## Exercise on crystals of space group Imm2: formation energy and volume per atom

Using VASP 6.6.1 at the PBEsol level, we computed the formation energy and volume per atom of 10 crystals of space group Imm2. The table collects these results. Unlike the other values, the mean atomic mass needs no calculation beyond the formula.

```
crystal        mean atomic mass (u)  formation energy (eV/atom)  volume per atom (Å³)
HfAl2PbO6                     53.56                     −2.7500                10.431
SnSiO4                        35.13                     −2.0737                21.017
Si2Ge3C                       47.68                      0.3285                17.606
InSb2AsTe4Se2                110.16                     −0.0251                27.419
TaNbWC3                       82.29                     −0.3831                10.723
Si3Ge2                        45.90                      0.0111                21.017
TiTa5C3N3                     85.89                     −0.7935                11.546
AlGa2Sb2As                    80.81                     −0.1870                26.655
GaIn4Sb4P                    104.70                     −0.0738                31.318
LiAgB2C2                      26.74                      0.0418                 8.877
```

The formation energy ranges from −2.7500 eV/atom for HfAl2PbO6 to 0.3285 eV/atom for Si2Ge3C. In this table the mean atomic mass and the formation energy show no clear relation to each other.